Change in volume per atom, distance to the site's neighbours, density of states near the Fermi level and maximum atomic spin moment computed for a set of point defects in crystals that contain oxygen

This table gives computed change in volume per atom, distance to the site's neighbours, density of states near the Fermi level and maximum atomic spin moment for 7 point defects in crystals that contain oxygen. The calculations used PBEsol as implemented in VASP.

```
crystal    crystal structure                                                               defect  change in volume (%)  mean distance to neighbours (Å)  DOS within 0.4 eV of the Fermi level (states/eV per atom)  max. spin moment of an atom (μB)
NiAuO2                 P-4m2                                                               25% Cl                17.046                            2.252                                                      0.648                             0.558
Mg6ZnCrO8             P4/mmm                                            P-doped, cell of 32 atoms                 5.813                            2.286                                                      0.041                             3.211
VO2                 P4_2/mnm  Ta-doped, +1.6% biaxial strain in the (001) plane, cell of 24 atoms                 2.275                            1.984                                                      0.470                             1.207
Ba2NbFeO6             P4/mmm                                                              8.33% F                 1.309                            2.165                                                      0.254                             3.408
CoPtO2                  R-3m                                           Fe-doped, cell of 28 atoms                 0.135                            1.894                                                      0.354                             0.753
FeCO3                   R-3c                                                              12.5% B                -0.282                            1.382                                                      0.626                             3.673
VPbO3                   P4mm                                                              8.33% N                -1.909                            1.649                                                      0.419                             0.894
```

- Among these crystals, the change in volume per atom is largest for NiAuO2 with 25% Cl (17.046 %). It is smallest for VPbO3 with 8.33% N (-1.909 %).
- In most cases, the crystals with a larger change in volume per atom also have a larger distance to the site's neighbours.
- NiAuO2 with 25% Cl and P-doped Mg6ZnCrO8 form an exception. NiAuO2 with 25% Cl leads in change in volume per atom, with 17.046 % against 5.813 %. Its distance to the site's neighbours is smaller nonetheless, with 2.252 Å against 2.286 Å.